**A table of crystals that contain nitrogen: volume per atom, formation energy and density of states near the Fermi level**

Using PBEsol in VASP, we calculated the volume per atom, formation energy and density of states near the Fermi level of 7 crystals that contain nitrogen, and the results are collected in the table below.

\begin{tabular}{lrrrr}
\hline
crystal & structure & volume per atom (Å³) & formation energy (eV/atom) & DOS within 0.2 eV of the Fermi level (states/eV per atom) \\
\hline
Ti3Nb2N5 & R-3m & 9.786 & -1.661 & 0.39 \\
HfRuMoN3 & I4mm & 10.633 & -0.589 & 0.75 \\
HfTa2Nb2N5 & I4mm & 10.703 & -1.340 & 0.36 \\
LiTa2BiN4 & I-4m2 & 11.555 & -0.408 & 0.34 \\
KCuWN2 & P-4m2 & 16.517 & 0.044 & 0.59 \\
La2AsN & P4/nmm & 24.046 & -1.414 & 0.16 \\
Sr4InAuN2 & Amm2 & 24.140 & -0.601 & 0.28 \\
\hline
\end{tabular}

Where the volume per atom is larger, the density of states near the Fermi level is usually lower. One pair that breaks the pattern is KCuWN2 and HfTa2Nb2N5. Although KCuWN2 has a larger volume per atom (16.517 Å³, compared with 10.703 Å³ for HfTa2Nb2N5), its density of states near the Fermi level is higher (0.59 states/eV per atom, compared with 0.36 states/eV per atom).

HfRuMoN3 and HfTa2Nb2N5 have almost the same volume per atom, 10.633 Å³ and 10.703 Å³, yet their density of states near the Fermi level differs clearly: 0.75 states/eV per atom against 0.36 states/eV per atom. Of all the crystals here, HfRuMoN3 has the highest density of states near the Fermi level, at 0.75 states/eV per atom, and La2AsN the lowest density of states near the Fermi level, at 0.16 states/eV per atom.

It is worth remembering that such calculations say nothing about whether every one of these crystals can be synthesised. Some are known only as predictions.